In this section we compare 6 crystals that contain lutetium. With PBEsol in VASP, we calculate their band gap, effective electron mass and volume per atom, which the table lists.

| crystal | structure | band gap (eV) | electron mass (mₑ) | volume per atom (Å³) |
|---|---|---|---|---|
| La4LuYO9 | Cm | 3.86 | 1.295 | 14.960 |
| LuYTa2O8 | C2 | 3.92 | 1.449 | 11.924 |
| La2LuTaO7 | Cmmm | 2.87 | 0.552 | 14.285 |
| LuHfAlO5 | Amm2 | 3.43 | 0.514 | 12.905 |
| LaLuY2O6 | Pm | 3.98 | 1.103 | 13.760 |
| Lu2MgO4 | I4/mmm | 3.17 | 0.337 | 11.421 |

At 3.98 eV, the band gap of LaLuY2O6 is the largest band gap in the table. The smallest band gap belongs to La2LuTaO7, with 2.87 eV. Crystals with a larger effective electron mass tend to have a larger band gap as well.

La4LuYO9 does not follow this trend. Its effective electron mass is larger than that of LaLuY2O6 (1.295 mₑ against 1.103 mₑ), but its band gap is smaller (3.86 eV against 3.98 eV). The 3 crystals that contain yttrium have a mean band gap of 3.92 eV, while the others average 3.16 eV.